This entry collects the band gap, elastic constant C13, density and density of states near the Fermi level of 8 crystals that contain oxygen. All values come from PBE calculations run in the unnamed code.

<table>
<tr><th>crystal</th><th>band gap (eV)</th><th>C13 (GPa)</th><th>density (g/cm³)</th><th>DOS within 0.2 eV of the Fermi level (states/eV per atom)</th></tr>
<tr><td>NbRuPb2O6 (P4/mmm)</td><td>0.000</td><td>99</td><td>8.9</td><td>0.28</td></tr>
<tr><td>CuBiO2 (P4mm)</td><td>0.000</td><td>27</td><td>8.4</td><td>0.20</td></tr>
<tr><td>BaHfTi2O6 (P4/mmm)</td><td>0.000</td><td>98</td><td>7.0</td><td>0.48</td></tr>
<tr><td>RuO2 (rutile)</td><td>0.000</td><td>189</td><td>6.9</td><td>0.58</td></tr>
<tr><td>NbO2 (rutile)</td><td>0.000</td><td>166</td><td>5.8</td><td>0.52</td></tr>
<tr><td>ZnCuO2 (P3m1)</td><td>0.000</td><td>93</td><td>5.6</td><td>0.70</td></tr>
<tr><td>Sr2TiNbO6 (P4/mmm)</td><td>0.000</td><td>89</td><td>5.3</td><td>0.20</td></tr>
<tr><td>SrCaNb2O6 (P4/mmm)</td><td>0.000</td><td>88</td><td>5.1</td><td>0.26</td></tr>
</table>

No crystal here exceeds RuO2 in elastic constant C13, and none falls below CuBiO2, whose value of 27 GPa compares with 189 GPa for RuO2. As a rule, though with exceptions, a crystal whose density of states near the Fermi level is higher also has a higher elastic constant C13. Compare ZnCuO2 with NbRuPb2O6. The former has the higher density of states near the Fermi level, 0.70 states/eV per atom against 0.28 states/eV per atom, but its elastic constant C13 is lower, 93 GPa against 99 GPa. Band gaps calculated with PBE are usually smaller than measured ones.